For 10 films with (110) faces the table gives maximum atomic spin moment and surface energy. The numbers were calculated with PBE, run in SIESTA.

```
crystal,crystal structure,film,max. spin moment of an atom (μB),surface energy (J/m²)
NaFeF3(110),Cmcm,6.0 Å,3.632,0.47
ZrMnInAu(110),P4mm,4.9 Å,3.604,1.07
Fe2Ni(110),I4/mmm,8.8 Å,2.985,2.59
FeCo2Si(110),Heusler,7.9 Å,2.971,2.12
FeCo(110),CsCl type,6.0 Å,2.891,2.59
Fe(110),bcc,4.0 Å,2.682,2.68
NbMnN(110),I4_1md,7.4 Å,2.583,2.12
Co2Cu(110),I4/mmm,5.4 Å,1.871,2.43
TiTaCoRu(110),P4mm,6.5 Å,1.101,2.31
HfCoSi(110),half-Heusler,10.2 Å,0.000,1.82
```

There is no clear pattern between maximum atomic spin moment and surface energy across these crystals.